The formation energy, Fermi velocity and volume per atom given here for 9 crystals of space group P3m1 that contain carbon are results of rev-vdW-DF2 calculations run in CP2K 2026.2.

```
crystal  formation energy (eV/atom)  mean Fermi velocity (×10⁵ m/s)  volume per atom (Å³)
GePbC2                        1.292                             5.0                15.531
AlBTeC                        0.478                             9.7                15.509
AlBSeC                        0.261                             9.5                12.565
VMoC                         -0.358                             4.6                11.702
TiMoCN                       -0.695                             2.5                10.293
HfWCN                        -0.893                             4.1                10.853
HfVCN                        -1.119                             4.2                10.256
HfNbCN                       -1.285                             4.9                11.352
HfTaCN                       -1.325                             5.2                11.257
```

Of all entries, GePbC2 has the highest formation energy (1.292 eV/atom) and HfTaCN the lowest formation energy (-1.325 eV/atom). Crystals with a larger volume per atom tend to have a higher formation energy.

HfNbCN and TiMoCN are one exception to this tendency: HfNbCN has the larger volume per atom (11.352 Å³ against 10.293 Å³), yet its formation energy is lower (-1.285 eV/atom against -0.695 eV/atom). Down the group, HfVCN -1.119 eV/atom, HfNbCN -1.285 eV/atom, HfTaCN -1.325 eV/atom, the formation energy decreases at every step.